## The longitudinal speed of sound, volume per atom and Poisson's ratio of some crystals that contain neodymium

This table covers 6 crystals that contain neodymium. For each one it gives the longitudinal speed of sound, volume per atom and Poisson's ratio. We calculated these with MACE-MPA-0, using MACE.

| crystal | longitudinal speed of sound (km/s) | volume per atom (Å³) | Poisson's ratio |
|---|---|---|---|
| NdYO3 (P3m1) | 5.216 | 14.80 | 0.390 |
| NdS (rock salt) | 4.646 | 23.81 | 0.302 |
| LaNdS2 (P4/mmm) | 4.777 | 24.60 | 0.292 |
| Nd2AlGaO6 (R-3) | 6.553 | 11.34 | 0.284 |
| LaNd3S4 (Pm-3m) | 4.723 | 24.21 | 0.295 |
| NaNdTa2O6 (Fm-3m) | 5.983 | 12.94 | 0.362 |

The longitudinal speed of sound is highest for Nd2AlGaO6, at 6.553 km/s. It is lowest for NdS, at 4.646 km/s. There is a trend in the table. Crystals with a higher longitudinal speed of sound tend to have a smaller volume per atom. The trend does not hold for LaNdS2 and NdS. LaNdS2 has a longitudinal speed of sound of 4.777 km/s and NdS one of 4.646 km/s. Still, the volume per atom of LaNdS2 is larger: 24.60 Å³ against 23.81 Å³. 3 crystals in the table contain sulfur. Their mean longitudinal speed of sound is 4.715 km/s. The other crystals have a mean longitudinal speed of sound of 5.917 km/s.